For 16 films with (010) faces that contain nitrogen, mean nearest-neighbour distance, density of states near the Fermi level, surface energy and work function were calculated with r2SCAN in the unnamed plane-wave code, and the table gives the results.

```
crystal	crystal structure	film	mean nearest-neighbour distance (Å)	DOS within 0.2 eV of the Fermi level (states/eV per atom)	surface energy (J/m²)	work function (eV)
Nb4CN(010)	P2_1/m	6.2 Å	2.09	0.8	3.0	3.4
Zr3TiN2(010)	Amm2	11.5 Å	2.17	0.8	2.3	3.3
ZrTi7N4(010)	Amm2	10.5 Å	2.05	0.7	2.4	3.6
BaN2(010)	C2/c	8.7 Å	1.70	0.5	0.7	1.6
ZrHfN2(010)	C2/m	7.9 Å	2.16	0.5	2.6	4.0
HfTi3N4(010)	C2/m	7.6 Å	2.02	0.5	3.0	3.1
Hf2TiCN2(010)	Imm2	4.5 Å	2.16	0.5	1.8	2.4
HfTi2CN2(010)	Imm2	4.3 Å	2.08	0.5	1.7	2.6
Nb2WCN2(010)	Amm2	8.8 Å	2.14	0.4	3.1	4.3
ZrTiNbN3(010)	Imm2	8.8 Å	2.14	0.4	1.5	2.5
Ti2CN(010)	C2/m	4.5 Å	2.08	0.4	3.6	3.7
HfTiNbN3(010)	Imm2	8.7 Å	2.14	0.4	1.6	2.7
Ta2WCN2(010)	Amm2	13.2 Å	2.17	0.3	3.6	4.3
Ti2CrN3(010)	Immm	8.3 Å	2.04	0.3	1.3	3.2
Ta6CN5(010)	Amm2	13.7 Å	2.04	0.2	3.5	4.6
TaNb2CN2(010)	Imm2	4.4 Å	2.13	0.2	1.4	3.1
```

Ta6CN5(010) has the largest work function in the table, 4.6 eV. The smallest belongs to BaN2(010), with 1.6 eV. Crystals with a higher surface energy mostly have a larger work function as well. An exception is Hf2TiCN2(010). Its surface energy, 1.8 J/m², is higher than that of Ti2CrN3(010), 1.3 J/m², but its work function, 2.4 eV, is smaller than the 3.2 eV of Ti2CrN3(010). For the 3 crystals that contain tantalum, the work function averages 4.0 eV. The remaining crystals average 3.1 eV.